The table lists the density, minimum optical phonon frequency and maximum zone-centre phonon frequency without LO shift of 16 crystals of space group R3c, calculated with PET-OMat-S in UPET 0.3.1.

```
crystal  density (g/cm³)  min. optical phonon at Γ (cm⁻¹)  max. phonon at Γ, no LO shift (cm⁻¹)
CrRuO3              6.29                            159.2                                541.40
Au3PS3              7.64                             25.7                                417.34
ScAlO3              3.97                            228.3                                681.30
ZnSiS3              3.64                             75.8                                386.33
TiAlO3              4.18                            204.3                                642.43
AlGaS3              3.54                             99.6                                369.36
Cu3PS3              4.26                             22.4                                414.68
Ag3BiS3             6.31                             17.7                                303.13
CrInO3              6.18                            141.3                                612.11
ZrMnO3              5.14                            133.4                                709.53
BiFeO3              8.03                             85.8                                620.19
GaInS3              4.48                             57.0                                337.40
KGaBr3              3.65                           -116.8                                136.32
MnGeO3              5.62                            155.0                                681.09
TiInO3              5.84                           -155.4                                612.80
MgSiO3              3.86                            260.1                                813.03
```

A clear trend of the density with the minimum optical phonon frequency is not found for these crystals. For the 3 crystals that contain gallium, the mean density is 3.89 g/cm³. The rest have a mean of 5.46 g/cm³.

The table reports imaginary phonon frequencies as negative values. Any such value means that the structure is unstable in its present form.